**Table of density of states near the Fermi level and outward shift of the neighbours, point defects in crystals that contain copper**

Below are the density of states near the Fermi level and outward shift of the neighbours of 15 point defects in crystals that contain copper, each obtained from a PBEsol calculation in the unnamed code.

```
crystal        crystal structure                                                defect  DOS within 0.4 eV of the Fermi level (states/eV per atom)  mean outward shift of neighbours (Å)
AlCuAg                      Imm2                   Al-on-Cu antisite, cell of 27 atoms                                                      0.230                                  0.03
AlCu                        C2/m  Al vacancy (next to 3 Al and 8 Cu), cell of 29 atoms                                                      0.242                                 -0.04
GaCu6Sn                    P-6m2     Ga-on-Cu antisite (site 1 of 2), cell of 24 atoms                                                      0.270                                  0.04
CuAuSb                      Pmm2  Sb vacancy (next to 6 Au and 3 Cu), cell of 23 atoms                                                      0.326                                 -0.14
In3Cu8Ag                     R3m            Cu vacancy (site 2 of 4), cell of 35 atoms                                                      0.381                                 -0.03
Cu3SbSe4                  Pmn2_1            Se vacancy (site 2 of 3), cell of 31 atoms                                                      0.388                                  0.32
Al2Ni3Cu3                  P-4m2     Cu-on-Ni antisite (site 1 of 3), cell of 32 atoms                                                      0.393                                  0.01
In4CuAg                     I422                   Cu-on-In antisite, cell of 24 atoms                                                      0.396                                 -0.04
AlNiCu2                    F-43m  Cu vacancy (next to 4 Cu and 4 Ni), cell of 31 atoms                                                      0.428                                 -0.09
LaCu7O12                    Im-3                           O vacancy, cell of 39 atoms                                                      0.481                                  0.04
CuRh2Se4                  spinel                          Cu vacancy, cell of 27 atoms                                                      0.500                                 -0.04
CoCuSn2                    P-3m1                   Cu-on-Co antisite, cell of 36 atoms                                                      0.585                                  0.06
Ti2Al2NiCu2Ir              P-4m2     Ni-on-Cu antisite (site 2 of 2), cell of 32 atoms                                                      0.591                                 -0.01
NbCuPd6                   P4/mmm  Pd vacancy (next to 4 Nb and 8 Pd), cell of 31 atoms                                                      0.723                                 -0.05
ZrTaCu                      I4mm                          Zr vacancy, cell of 26 atoms                                                      0.900                                 -0.06
```

No trend links the density of states near the Fermi level to the outward shift of the neighbours among the listed crystals. For the Zr vacancy in ZrTaCu the density of states near the Fermi level is 0.900 states/eV per atom, the highest density of states near the Fermi level listed. For the Al-on-Cu antisite in AlCuAg it is 0.230 states/eV per atom, the lowest density of states near the Fermi level listed.